# Computed distance to the site's neighbours, substitution energy and change in volume per atom for point defects in crystals that contain gallium

The distance to the site's neighbours, substitution energy and change in volume per atom of 9 point defects in crystals that contain gallium are listed in the table below. All values were calculated at the PBEsol level with VASP.

| crystal | crystal structure | defect | mean distance to neighbours (Å) | substitution energy (eV) | change in volume (%) |
|---|---|---|---|---|---|
| GaBAs2 | R3m | Sn-doped, cell of 28 atoms | 2.54 | 1.7 | 2.0 |
| Ga2In3N5 | R3m | Si-doped, cell of 30 atoms | 2.45 | 3.5 | 4.0 |
| GaIn2Sb3 | P3m1 | Hg-doped, cell of 24 atoms | 2.76 | 0.5 | −0.6 |
| GaInN2 | R3m | Se-doped, cell of 28 atoms | 2.47 | 1.9 | 5.8 |
| Ga4AsP3 | R3m | S-doped, cell of 32 atoms | 2.46 | 0.4 | 0.9 |
| Ga2O3 | R-3c | Mg-doped, cell of 40 atoms | 2.07 | 0.4 | 0.5 |
| Al4GaN5 | R3m | Ge-doped, cell of 40 atoms | 1.88 | 2.2 | −0.1 |
| GaAlP2 | R3m | C-doped, cell of 28 atoms | 2.01 | 2.8 | −3.5 |
| GaCuSe2 | I-42d | Al-doped, cell of 32 atoms | 2.41 | −0.6 | −0.1 |

The lowest substitution energy is obtained for Al-doped GaCuSe2, with −0.6 eV, and the highest for Si-doped Ga2In3N5, with 3.5 eV. The substitution energy does not vary in any systematic way with the distance to the site's neighbours for these crystals. When the crystals are grouped, the 3 that contain nitrogen show a mean substitution energy of 2.5 eV, while the remainder show 0.9 eV. The distance to the site's neighbours of Si-doped Ga2In3N5 and S-doped Ga4AsP3 is almost the same (2.45 Å and 2.46 Å), but their substitution energy differs clearly (3.5 eV and 0.4 eV).

Only neutral defects are treated here. Their energies are referenced to the pure elements, with which atoms are exchanged.